For 12 films that contain arsenic, electron affinity, ionisation energy and minimum direct gap were calculated with SIESTA at the PBEsol level, and the results are collected below. The crystal structures used here had been relaxed beforehand with r2SCAN.

```
crystal              crystal structure    film  electron affinity (eV)  ionisation energy (eV)  minimum direct gap (eV)
Tl3AsSe3(11-20)                    R3m   9.8 Å                    3.30                    4.53                      1.3
Al3GaBiAs3(11-20)                  R3m   4.1 Å                    3.47                    5.16                      1.8
Al4Sb3As(11-20)                    R3m   4.3 Å                    3.55                    5.18                      1.7
AlGa2As2P(010)                      Cm   4.0 Å                    3.61                    5.46                      2.0
In3AsPN(11-20)                    P3m1   4.0 Å                    3.66                    5.28                      1.7
Ga2In3Sb2As3(11-20)                R3m   8.6 Å                    3.83                    4.73                      0.9
AlGa2As3(010)                     Imm2  18.1 Å                    4.14                    5.04                      1.3
AlAs(110)                  zinc blende   8.0 Å                    4.16                    5.33                      1.7
AlGaAsP(010)                        Cm  17.7 Å                    4.21                    5.17                      1.5
GaInAsN(11-20)                    P3m1   7.5 Å                    4.42                    5.05                      0.6
In3AsP2(11-20)                    P3m1   6.3 Å                    4.45                    5.06                      0.8
GaIn4As5(11-20)                    R3m   6.4 Å                    4.46                    4.96                      0.8
```

In general, the electron affinity is smaller where the minimum direct gap is larger, with some exceptions. For In3AsPN(11-20) and Tl3AsSe3(11-20), things go the other way: In3AsPN(11-20) leads in minimum direct gap with 1.7 eV against 1.3 eV, but its electron affinity is larger, at 3.66 eV compared with 3.30 eV. Of the crystals listed, 5 contain indium. Their mean electron affinity is 4.16 eV, while the remaining ones average 3.78 eV. Among these crystals, GaIn4As5(11-20) has the largest electron affinity (4.46 eV) and Tl3AsSe3(11-20) the smallest (3.30 eV).